For 13 point defects in crystals that contain germanium, change in volume per atom and substitution energy were calculated with PET-OMat-S, using UPET. The table gives the results.

```
crystal     crystal structure                                                                defect  change in volume (%)  substitution energy (eV)
ZnGeN2                 Pna2_1                                             V-doped, cell of 32 atoms                  0.27                      −0.9
GeSn2C                  P-4m2                                             P-doped, cell of 32 atoms                 −0.59                      −0.4
Ga2CdGeN4                 I-4   In-doped, +1.5% biaxial strain in the (001) plane, cell of 32 atoms                  0.13                      −0.3
Ti4Si7Ge                   C2                                            Zr-doped, cell of 24 atoms                  2.34                       0.2
SiGe                   P2_1/m     As-doped, +2% biaxial strain in the (001) plane, cell of 32 atoms                  0.08                       0.2
Si5Ge                    C2/m                                            As-doped, cell of 24 atoms                 −0.06                       0.3
Ge3Sn                     R3m  Sb-doped, +0.5% biaxial strain in the (0001) plane, cell of 28 atoms                  0.90                       0.4
W2Si3Ge                I4_1md                                            Ga-doped, cell of 24 atoms                  0.72                       0.5
Si3Ge5                   P3m1                                            Bi-doped, cell of 72 atoms                  1.02                       1.2
Si2GeN4                    Cc                                             V-doped, cell of 28 atoms                  1.91                       1.5
Ge2SiN4                   R3m                                            Sb-doped, cell of 28 atoms                  2.64                       2.2
ZrSi2Ge3N8               R-3m                                            Se-doped, cell of 28 atoms                  6.76                       3.0
Si3GeC4                  P3m1                                            As-doped, cell of 32 atoms                  4.80                       3.0
```

Change in volume per atom and substitution energy tend to rise together. A larger change in volume per atom usually comes with a higher substitution energy. Against the trend, Zr-doped Ti4Si7Ge has a larger change in volume per atom than Ga-doped W2Si3Ge, 2.34 % against 0.72 %, and a substitution energy that is lower, 0.2 eV against 0.5 eV. Of all entries, Se-doped ZrSi2Ge3N8 shows the largest change in volume per atom (6.76 %) and P-doped GeSn2C the smallest (−0.59 %). Split the table into the 9 crystals that contain silicon and the rest. The mean change in volume per atom is 2.25 % in the first group and 0.18 % in the second. Neutral defects only. Exchanged atoms come from or go to the pure elements.